Listed below are 12 point defects in crystals that contain oxygen together with their maximum atomic spin moment, maximum gap near the Fermi level and change in volume per atom. The values come from PBE calculations performed in Quantum ESPRESSO.

```
crystal    crystal structure                                                                defect  max. spin moment of an atom (μB)  max. gap near the Fermi level (eV)  change in volume (%)
Zr3HfO8                I-42m                                             Y-doped, cell of 24 atoms                             0.108                               4.130                   2.5
Si2GeO6                   C2                                            Bi-doped, cell of 36 atoms                             0.148                               3.143                   3.7
ZnCO3                   R-3c                                            Sb-doped, cell of 40 atoms                             0.217                               3.032                   5.8
HfTiGe2O8              I-4m2                                            Al-doped, cell of 24 atoms                             0.129                               2.815                  -0.1
NaAlO2                  R-3m  Pb-doped, +1.2% biaxial strain in the (0001) plane, cell of 28 atoms                             0.150                               2.260                   2.3
Ga2O3                   R-3c                                            Zn-doped, cell of 40 atoms                             0.101                               2.251                   0.5
ScInO3                   R32                                            Ge-doped, cell of 40 atoms                             0.152                               2.020                  -0.5
LuBi2ClO4             P4/mmm                                                              12.5% Ti                             0.472                               1.739                  -1.6
TaInSi2O8              I-4m2                                            Pb-doped, cell of 48 atoms                             0.185                               1.661                   1.7
LaYTa2O8                  P2                                             P-doped, cell of 24 atoms                             0.368                               1.250                   3.9
Ba2ScTaO6               Amm2                                                               8.33% P                             0.357                               1.035                   6.9
MgZn2CdO4                R3m                    6.25% N, +0.75% biaxial strain in the (0001) plane                             0.373                               0.289                  -0.1
```

The changes in volume per atom range from -1.6 % for LuBi2ClO4 with 12.5% Ti to 6.9 % for Ba2ScTaO6 with 8.33% P. In this set of crystals, the maximum gap near the Fermi level shows no clear dependence on the change in volume per atom. Averaged over the 3 crystals that contain tantalum, the change in volume per atom is 4.2 %. The remaining crystals average 1.4 %.